## Calculated band gaps for crystals that contain nitrogen

Here are 12 crystals that contain nitrogen together with their band gaps. These values are calculated, not measured: the method is HSEsol, and the program is VASP. The structures used here were relaxed beforehand with PBEsol. Note the difference in kind here: the mean atomic mass comes from the formula alone, not from the calculations. Keep in mind that some of these crystals exist only on paper, and calculations of this kind cannot tell us whether all of them can be made.

```
crystal,structure,mean atomic mass (u),band gap (eV)
In2AsN,P-4m2,80,0.0
YSc2InN4,I-4m2,44,1.7
InAlN2,Cm,42,2.4
Ga2SbN,P3m1,69,0.0
Sc2AlInN4,Pmm2,36,2.3
GaIn3N4,P-4m2,59,0.9
AlGa2N3,Cmc2_1,35,4.0
ZnSnN2,P3m1,53,0.0
TiSiN2O,Cc,24,3.7
YSc2In3N6,P3m1,51,2.2
VWN2,P4/mmm,66,0.0
Zr3HfMo2N6,P-3m1,61,0.0
```

Splitting the table helps here. The 3 crystals that contain aluminium average 2.9 eV in band gap, while the rest average 0.9 eV. As a rule, a higher mean atomic mass tends to come with a smaller band gap in this table, though not in every case. Compare InAlN2 and Sc2AlInN4. InAlN2 has the higher mean atomic mass, 42 u against 36 u. But its band gap, 2.4 eV, is larger than the 2.3 eV of Sc2AlInN4.